Listed here are 12 cadmium vacancies together with their outward shift of the neighbours and maximum shift of a host atom, each obtained from a PET-OMat-S+D3(BJ) calculation in UPET.

| crystal | crystal structure | defect | mean outward shift of neighbours (Å) | max. shift of a host atom (Å) |
|---|---|---|---|---|
| CdHg3Te4 | P-43m | Cd vacancy, cell of 31 atoms | -0.40 | 0.403 |
| Zn2CdSe3 | P3m1 | Cd vacancy (site 1 of 2), cell of 47 atoms | -0.29 | 0.311 |
| Cd3Te2Se | P3m1 | Cd vacancy (next to 4 Te), cell of 23 atoms | -0.28 | 0.431 |
| MgCd5Se6 | P3m1 | Cd vacancy (site 4 of 5), cell of 47 atoms | -0.27 | 0.284 |
| ZnCd3S4 | P3m1 | Cd vacancy (site 3 of 3), −2.4% biaxial strain in the (0001) plane, cell of 31 atoms | -0.27 | 0.314 |
| Cd6Se5S | P3m1 | Cd vacancy (site 5 of 6), cell of 35 atoms | -0.22 | 0.235 |
| Cd6TeSe2S3 | Cm | Cd vacancy (site 6 of 6), cell of 35 atoms | -0.21 | 0.272 |
| Cd5Se2S3 | R3m | Cd vacancy (site 2 of 5), cell of 29 atoms | -0.18 | 0.455 |
| Cd6SeS5 | Cm | Cd vacancy (site 3 of 6), cell of 23 atoms | -0.15 | 0.301 |
| Cd5HgS6 | Cm | Cd vacancy (site 1 of 5), cell of 23 atoms | -0.13 | 0.193 |
| CdAs2 | I4_122 | Cd vacancy, cell of 23 atoms | -0.13 | 0.148 |
| Ga2CdO4 | spinel | Cd vacancy, cell of 27 atoms | 0.03 | 0.059 |

Among these crystals, the Cd vacancy in Ga2CdO4 has the largest outward shift of the neighbours, at 0.03 Å, and the Cd vacancy in CdHg3Te4 the smallest, at -0.40 Å. Crystals with a larger outward shift of the neighbours mostly have a smaller maximum shift of a host atom. For the Cd vacancy in Cd5Se2S3 (outward shift of the neighbours -0.18 Å, maximum shift of a host atom 0.455 Å) and the Cd vacancy in Zn2CdSe3 (outward shift of the neighbours -0.29 Å, maximum shift of a host atom 0.311 Å), the tendency fails: the larger outward shift of the neighbours belongs to the Cd vacancy in Cd5Se2S3, yet its maximum shift of a host atom is larger. Averaged over the 3 crystals that contain tellurium, the outward shift of the neighbours is -0.30 Å, compared with -0.18 Å for the rest.